# Crystals that contain gallium and their computed elastic constant C33, elastic constant C12 and elastic constant C44

These are my SevenNet-0+D3(BJ) results from SevenNet 0.13.0 for 9 crystals that contain gallium, listing the elastic constant C33, elastic constant C12 and elastic constant C44 of each.

| crystal | C33 (GPa) | C12 (GPa) | C44 (GPa) |
|---|---|---|---|
| YScGaN3 (P3m1) | 349.08 | 167.2 | 91.62 |
| ScGa2BiO6 (R3) | 181.07 | 138.8 | 57.22 |
| GaN (wurtzite) | 333.46 | 145.7 | 76.21 |
| ZnGa2SiAs4 (I-42m) | 83.63 | 55.6 | 28.25 |
| Al3Ga5Se6S2 (P3m1) | 42.89 | 26.1 | 6.47 |
| ScGa6InN8 (R-3m) | 419.54 | 145.9 | 85.74 |
| AlGaBi2O6 (P-6m2) | 247.30 | 139.1 | 91.73 |
| YAl2GaN4 (P-42m) | 227.21 | 139.0 | 72.14 |
| ScGa2InO6 (R3) | 258.46 | 158.2 | 66.60 |

In general, the elastic constant C12 and the elastic constant C33 go up together here. Where the elastic constant C12 is higher, the elastic constant C33 tends to be higher too. One case that doesn't fit is YScGaN3 compared with ScGa6InN8. The elastic constant C12 of YScGaN3 is 167.2 GPa and that of ScGa6InN8 is 145.9 GPa, but the elastic constant C33 of YScGaN3 (349.08 GPa) is lower than the 419.54 GPa of ScGa6InN8. Of all the entries, ScGa6InN8 comes out with the highest elastic constant C33 (419.54 GPa), while the lowest elastic constant C33 belongs to Al3Ga5Se6S2 (42.89 GPa).